**Films with (010) faces: mean nearest-neighbour distance and surface energy**

For 18 films with (010) faces, the table gives mean nearest-neighbour distance and surface energy. The values come from PET-OMat-S calculations that I run in UPET.

```
crystal         crystal structure    film  mean nearest-neighbour distance (Å)  surface energy (J/m²)
NbW3(010)                    Cmmm   6.7 Å                                2.722                   2.99
FeNiB2(010)                P2_1/m   9.0 Å                                1.930                   2.81
Nb2AsP(010)                  Imm2  10.1 Å                                2.538                   2.36
FeCo(010)                  P2_1/m   7.9 Å                                2.393                   2.34
MnFeP2(010)                Pmn2_1  10.4 Å                                2.266                   2.28
NiGe(010)                    Pnma   8.6 Å                                2.340                   1.37
Ni2SiGe(010)               P2_1/m   3.4 Å                                2.245                   1.28
GaNi2As(010)               Pmc2_1  11.4 Å                                2.336                   1.27
Pt2SiGe(010)               P2_1/m   7.4 Å                                2.414                   1.15
ZrHfTiN3(010)                Imm2   9.0 Å                                2.155                   1.12
Al2Ni(010)                 P2_1/m   7.0 Å                                2.377                   1.12
AlAu(010)                  P2_1/m   5.2 Å                                2.552                   0.95
YTlGe(010)                   Cmcm  15.5 Å                                2.988                   0.90
Al3Sb2As(010)                Imm2  19.0 Å                                2.555                   0.54
TaSeN(010)                 P2_1/c  11.5 Å                                2.187                   0.50
AlInB2Sb4(010)                 Cm   8.1 Å                                2.409                   0.31
Zn3HgS4(010)                   Cm   5.9 Å                                2.325                   0.30
AlAgTeSe(010)                  Cc   8.8 Å                                2.532                   0.26
```

YTlGe(010) has the largest mean nearest-neighbour distance in the table, 2.988 Å, and FeNiB2(010) the smallest, 1.930 Å. Sorting by mean nearest-neighbour distance does not bring the surface energy into any clear order in this set. Compare Nb2AsP(010) and AlAu(010). Their mean nearest-neighbour distance is nearly equal, 2.538 Å against 2.552 Å, yet the surface energy is 2.36 J/m² for the one and 0.95 J/m² for the other.